For 10 point defects in crystals that contain gallium, outward shift of the neighbours and maximum shift of a host atom were computed. The method was MACE-MPA-0, and the program was MACE 0.3.16. The table shows the results.

```
crystal,crystal structure,defect,mean outward shift of neighbours (Å),max. shift of a host atom (Å)
Ga2CS,R3m,"Ga vacancy (3-fold site), cell of 27 atoms",0.3,0.256
Ga2InBi2Sb,P3m1,"Bi-on-In antisite, cell of 24 atoms",0.1,0.250
Al4GaAs2P3,Imm2,"As-on-P antisite (next to 4 Al), cell of 30 atoms",0.1,0.077
Al2GaP3,P3m1,"Ga-on-P antisite (next to 1 Al and 3 Ga), cell of 24 atoms",0.0,0.128
AlGaSbAs,Pm,"Al-on-As antisite (site 2 of 2), cell of 32 atoms",0.0,0.066
Ti6Al5Ga,C2/m,"Al-on-Ti antisite (next to 6 Al, 2 Ga and 4 Ti), cell of 36 atoms",0.0,0.047
Mn2Al2GaGe,P4mm,"Ga vacancy, cell of 23 atoms",0.0,0.136
Zn2GaCuSe4,I-42m,"Ga vacancy, cell of 31 atoms",-0.1,0.124
GaInP2,R3m,"In vacancy, +1.5% biaxial strain in the (0001) plane, cell of 27 atoms",-0.2,0.256
AlGa7As8,Cm,"Ga vacancy (site 4 of 5), cell of 31 atoms",-0.3,0.263
```

The Ga vacancy in AlGa7As8 has the largest maximum shift of a host atom in the table, 0.263 Å. The smallest maximum shift of a host atom belongs to the Al-on-Ti antisite in Ti6Al5Ga, with 0.047 Å. The maximum shift of a host atom varies without clear relation to the outward shift of the neighbours. 6 crystals contain aluminium. Their mean maximum shift of a host atom is 0.120 Å. For the others it is 0.222 Å.